Calculated density and formation energy for crystals that contain nickel

Let us work through a set of 13 crystals that contain nickel. Their density and formation energy were calculated with MACE 0.3.16 at the MACE-MPA-0 level and are listed below.

\begin{tabular}{lrrr}
\hline
crystal & structure & density (g/cm³) & formation energy (eV/atom) \\
\hline
CoNiW2 & P4/mmm & 15.03 & 0.2185 \\
CoNi3PtGe & P3m1 & 11.35 & -0.0940 \\
FeNi4Pd2Pt & P4mm & 11.23 & -0.0477 \\
NiCuSn & I4mm & 8.99 & -0.0393 \\
CoNi2Cu & Cmmm & 8.93 & 0.0520 \\
NiPdSn8 & C222 & 7.73 & -0.1754 \\
TiAlNi6 & P4/mmm & 7.67 & -0.4701 \\
CoNi2B3 & C2/m & 7.31 & -0.2821 \\
ZrNbNi4Si4 & Cmmm & 6.64 & -0.7009 \\
Al3CoNi4Si2 & Amm2 & 6.23 & -0.5522 \\
Co2Ni2RuSi10 & Imm2 & 5.04 & -0.4206 \\
Al2Ni & C2/m & 4.58 & -0.2880 \\
CaNiBN & P4/nmm & 4.35 & -0.9077 \\
\hline
\end{tabular}

If we sort by density, CoNiW2 comes out on top with 15.03 g/cm³ and CaNiBN ends up last with 4.35 g/cm³. Comparing the columns, crystals with a higher formation energy mostly have a higher density as well. An exception appears with CoNi2Cu and CoNi3PtGe. Although CoNi2Cu has the higher formation energy (0.0520 eV/atom against -0.0940 eV/atom), its density of 8.93 g/cm³ is lower than the 11.35 g/cm³ of CoNi3PtGe. If we pick out the 3 crystals that contain silicon, their mean density is 5.97 g/cm³, compared with 8.72 g/cm³ for the remaining ones.